We calculated surface energy and mean nearest-neighbour distance for 8 films with (001) faces. The method was PET-OMat-S and the program was UPET. The results are collected in the table below.

| crystal | crystal structure | film | surface energy (J/m²) | mean nearest-neighbour distance (Å) |
|---|---|---|---|---|
| CsBaI3(001) | Pnma | 10.1 Å | 0.12 | 3.54 |
| NaHg(001) | Cmcm | 5.3 Å | 0.24 | 3.16 |
| CdAg2(001) | Immm | 9.0 Å | 0.82 | 2.89 |
| VPt2(001) | Immm | 16.8 Å | 2.05 | 2.70 |
| HfTiSi4(001) | P2/c | 12.1 Å | 1.62 | 2.54 |
| Co4Ru(001) | C2/m | 5.3 Å | 2.69 | 2.45 |
| CoAs2(001) | P2_1/c | 8.0 Å | 0.80 | 2.29 |
| V2B3(001) | Cmcm | 10.4 Å | 3.64 | 1.93 |

Sorting the rows by surface energy reveals a pattern. Crystals whose surface energy is higher tend to have a mean nearest-neighbour distance that is smaller, though not in every case. Not every pair fits. Compare VPt2(001) (surface energy 2.05 J/m², mean nearest-neighbour distance 2.70 Å) with CoAs2(001) (surface energy 0.80 J/m², mean nearest-neighbour distance 2.29 Å). The surface energy is higher for VPt2(001), and yet the mean nearest-neighbour distance is larger. For the mean nearest-neighbour distance, the two ends of the range are CsBaI3(001) and V2B3(001). CsBaI3(001) sits at the top with 3.54 Å, and V2B3(001) sits at the bottom with 1.93 Å.